Crystals that contain gallium compared by volume per atom and minimum direct gap

Calculated with N12 in VASP, the volume per atom and minimum direct gap of 12 crystals that contain gallium are collected in the table below.

| crystal | structure | volume per atom (Å³) | minimum direct gap (eV) |
|---|---|---|---|
| GaN | rock salt | 9.221 | 2.88 |
| AlGaAu2O4 | R-3m | 11.444 | 2.14 |
| AlGaInN3 | P3m1 | 12.177 | 1.04 |
| Ga6AsN5 | P31m | 12.692 | 1.24 |
| Ga3Fe | P4_2/mnm | 15.272 | 0.64 |
| Ga3Ru | P4_2/mnm | 17.223 | 0.81 |
| Ga3Os | P4_2/mnm | 17.425 | 0.96 |
| AgGaS2 | I-42d | 21.027 | 1.45 |
| GaAs | wurtzite | 22.501 | 0.49 |
| GaAs | zinc blende | 22.531 | 0.48 |
| Ga2In2AsP3 | Pmm2 | 22.966 | 0.84 |
| AlGaInAs3 | P3m1 | 24.220 | 0.27 |

At the top of the minimum direct gap range sits GaN with 2.88 eV. At the bottom is AlGaInAs3 with 0.27 eV. By and large, minimum direct gap decreases as volume per atom increases across these crystals. Against the tendency, AgGaS2 shows a larger volume per atom than Ga3Fe (21.027 Å³ vs. 15.272 Å³), while its minimum direct gap is larger (1.45 eV vs. 0.64 eV). Of the crystals in the table, 3 contain nitrogen. Their mean minimum direct gap is 1.72 eV, compared with 0.90 eV for the remainder.